Crystals of three elements: calculated volume per atom and density

The table below lists the volume per atom and density of 14 crystals of three elements, calculated with SevenNet-l3i5 in SevenNet. Unlike the other columns, the mean atomic mass is obtained from the formula rather than from the calculations.

| crystal | structure | volume per atom (Å³) | density (g/cm³) | mean atomic mass (u) |
|---|---|---|---|---|
| ZrNbO4 | R-3m | 11.060 | 6.21 | 41.35 |
| ZrHf2C3 | I4/mmm | 12.774 | 10.49 | 80.71 |
| ZnCd4O5 | R-3m | 12.967 | 7.62 | 59.50 |
| BaRuO3 | cubic perovskite | 13.424 | 7.09 | 57.28 |
| VCoGe | half-Heusler | 14.179 | 7.12 | 60.84 |
| WMoO6 | P2_1/m | 14.558 | 5.36 | 46.97 |
| PbZrO3 | R3m | 15.314 | 7.51 | 69.28 |
| CeSnO4 | I4_1/amd | 15.473 | 5.77 | 53.80 |
| GeTe2O6 | P2_1/c | 15.630 | 5.00 | 47.09 |
| In2Ni3Cu | P-6m2 | 16.015 | 8.11 | 78.21 |
| Ba2In2O5 | Ima2 | 17.737 | 6.08 | 64.92 |
| AlGa4P5 | Imm2 | 20.819 | 3.67 | 46.07 |
| Ga3As2P | Cm | 22.664 | 4.76 | 65.00 |
| NaLiTe2 | P3m1 | 28.596 | 4.14 | 71.28 |

For most pairs of crystals, the one with the larger volume per atom has the lower density. The comparison of In2Ni3Cu with ZrNbO4 departs from the trend: the volume per atom is 16.015 Å³ for In2Ni3Cu and 11.060 Å³ for ZrNbO4, but the density is 8.11 g/cm³ and 6.21 g/cm³, so In2Ni3Cu has the higher value. In2Ni3Cu takes up more volume per atom than ZrNbO4, yet it is denser. Its atoms are heavier on average, at 78.21 u against 41.35 u, and this accounts for the difference. Of all entries, ZrHf2C3 shows the highest density and AlGa4P5 the lowest, with values of 10.49 g/cm³ and 3.67 g/cm³. Although the volume per atom of ZrHf2C3 (12.774 Å³) is close to that of ZnCd4O5 (12.967 Å³), their density differs clearly: 10.49 g/cm³ against 7.62 g/cm³. Of the crystals in the table, 3 contain zirconium. Their mean density is 8.07 g/cm³, against 5.88 g/cm³ for the others.